For 12 sheets that contain molybdenum, the energy above the bulk, layer spacing and mean nearest-neighbour distance have been calculated with r2SCAN+D3(BJ), using VASP. The results are collected in the table below.

| crystal | form | energy above the bulk (J/m²) | layer spacing (Å) | mean nearest-neighbour distance (Å) |
|---|---|---|---|---|
| ZrMo2O8 | 2 layers | 0.5 | 6.02 | 1.783 |
| ReMoS4 | 2 layers | 0.5 | 6.16 | 2.376 |
| W3MoSeS7 | 2 layers | 0.5 | 6.28 | 2.413 |
| NbMoS4 | 2 layers | 0.5 | 6.02 | 2.419 |
| ReMo2Se3S3 | 2 layers | 0.5 | 6.30 | 2.426 |
| MoSeS | 5 layers | 0.5 | 6.35 | 2.446 |
| WMoTeS3 | 2 layers | 0.5 | 6.62 | 2.448 |
| WMo3Se7S | 2 layers | 0.5 | 6.50 | 2.494 |
| ReMoSe4 | 2 layers | 0.5 | 6.53 | 2.504 |
| WMo2Se6 | 2 layers | 0.5 | 6.53 | 2.527 |
| MoPI | 3 layers | 1.0 | 6.33 | 2.556 |
| MoTe2 | 2 layers | 0.4 | 7.09 | 2.733 |

On the whole, layer spacing and mean nearest-neighbour distance move in the same direction across the table, although individual crystals depart from this. One departure from the trend concerns WMoTeS3 and MoPI. With a layer spacing of 6.62 Å, WMoTeS3 lies above MoPI at 6.33 Å, but its mean nearest-neighbour distance, 2.448 Å, is smaller than that of MoPI, 2.556 Å. The mean nearest-neighbour distance ranges from 1.783 Å for ZrMo2O8 to 2.733 Å for MoTe2.